Mean nearest-neighbour distance, minimum direct gap and energy above the bulk calculated for single layers that contain tellurium

The values in the table were obtained from PBE+D3(BJ) calculations in GPAW and cover the mean nearest-neighbour distance, minimum direct gap and energy above the bulk of 17 single layers that contain tellurium.

```
crystal      mean nearest-neighbour distance (Å)  minimum direct gap (eV)  energy above the bulk (J/m²)
AlGaTe2                                   2.5839                     2.22                           0.3
Al2TeSe                                   2.5507                     1.94                           0.3
BiTeCl                                    2.9682                     1.87                           0.3
W3TeS5                                    2.4442                     1.80                           0.5
ZrHfTeO3                                  2.1808                     1.41                           0.4
Ga5InTe5Se                                2.5788                     1.36                           0.3
Bi4Te3Se3                                 2.9551                     1.33                           0.4
Ga2In2TeSe3                               2.5473                     1.17                           0.3
ZnSnTe2                                   2.7079                     1.17                           0.4
Bi4Te2Se3S                                2.9214                     1.13                           0.4
BiSb7Te12                                 3.0128                     0.89                           0.5
As2Te3                                    2.7313                     0.86                           0.6
InSb3Te5Se                                2.9427                     0.82                           0.5
InSb3Te6                                  2.9791                     0.73                           0.5
ZrPtTe2Se2                                2.6184                     0.56                           0.6
GeSnSb4Te8                                2.9640                     0.39                           0.5
Sc2Sb2Te5Se                               2.8766                     0.30                           0.4
```

AlGaTe2 gave the largest minimum direct gap of all the crystals listed (2.22 eV), and Sc2Sb2Te5Se gave the smallest minimum direct gap (0.30 eV). The minimum direct gap and the energy above the bulk mostly ran in opposite directions: crystals with a larger minimum direct gap generally showed a lower energy above the bulk.

The tendency did not hold for W3TeS5 and Bi4Te2Se3S. Although the minimum direct gap of W3TeS5 was larger (1.80 eV, compared with 1.13 eV), its energy above the bulk came out higher (0.5 J/m², compared with 0.4 J/m²). Splitting the table gave a mean minimum direct gap of 0.63 eV for the 5 crystals that contain antimony and of 1.40 eV for the rest.